## Table: formation energy, band gap and effective electron mass of crystals that contain iodine

Below are the formation energy, band gap and effective electron mass of 12 crystals that contain iodine. None of these values is measured: each was calculated with PBE, using VASP 6.6.1.

```
crystal      structure  formation energy (eV/atom)  band gap (eV)  electron mass (mₑ)
Cs4SnPb3I12       I4/m                     -1.1262            1.3               0.187
K3IBr2           P-3m1                     -1.7468            3.7               0.378
Li6I3N            I4/m                     -0.9594            2.5               0.310
LiAg3I4           C2/m                     -0.5248            1.2               0.342
CuAgIBr            R3m                     -0.3437            0.7               0.160
Cs4InTl3I8       P-3m1                     -1.1668            2.6               0.405
Cs2Pb2I3Br3       Pmm2                     -1.2558            1.7               0.258
CuAg3I4          P-43m                     -0.3368            1.1               0.165
Cs2Pb2I3Cl3       Pmmm                     -1.3154            1.4               0.191
CsTlIBr         P4/mmm                     -1.2649            2.8               0.494
NaAlAsI           Fmmm                     -0.4980            1.1               0.155
Cu2IBr          Pmc2_1                     -0.2804            0.8               0.153
```

If the crystals are compared in pairs, the one with the larger effective electron mass usually also has the larger band gap. Compare LiAg3I4 with Cs2Pb2I3Br3: LiAg3I4 has the larger effective electron mass (0.342 mₑ against 0.258 mₑ) but the smaller band gap (1.2 eV against 1.7 eV). K3IBr2 has the largest band gap in the table, at 3.7 eV, whereas the smallest band gap belongs to CuAgIBr, at 0.7 eV. Of the crystals in the table, 3 contain copper. Their mean band gap is 0.9 eV, whereas that of the rest is 2.0 eV.